## Calculated density of states near the Fermi level, band gap and formation energy across crystals that contain magnesium

The density of states near the Fermi level, band gap and formation energy of 13 crystals that contain magnesium fill the table below. None of these numbers is measured. SIESTA 5.4.2 computes them all with AM05.

| crystal | structure | DOS within 0.2 eV of the Fermi level (states/eV per atom) | band gap (eV) | formation energy (eV/atom) |
|---|---|---|---|---|
| CaMg | R-3m | 1.014 | 0.000 | 0.0526 |
| MgCu2Ge | Heusler | 0.246 | 0.000 | -0.0126 |
| MgAg | R-3m | 0.307 | 0.000 | -0.1164 |
| MgAg3 | Cu3Au type | 0.278 | 0.000 | -0.1641 |
| SrMgH4 | P4/mmm | 0.056 | 0.000 | -0.2886 |
| MgAu3 | Cu3Au type | 0.298 | 0.000 | -0.3875 |
| MgGa3Pt | I4mm | 0.330 | 0.000 | -0.3884 |
| Mg3Ag2P2S | P4/mmm | 0.363 | 0.000 | -0.4867 |
| Na2Mg3P2S | P4/mmm | 0.195 | 0.000 | -0.5425 |
| Mg3Cu2P2S | P4/mmm | 0.412 | 0.000 | -0.5506 |
| MgAu | CsCl type | 0.269 | 0.000 | -0.5850 |
| MgZr2As3Cl | P4/mmm | 0.340 | 0.000 | -0.9713 |
| Mg2SeSO2 | R3m | 0.255 | 0.000 | -1.1469 |

The highest formation energy belongs to CaMg (0.0526 eV/atom) and the lowest to Mg2SeSO2 (-1.1469 eV/atom). The densities of states near the Fermi level scatter without a clear trend when we order the crystals by formation energy.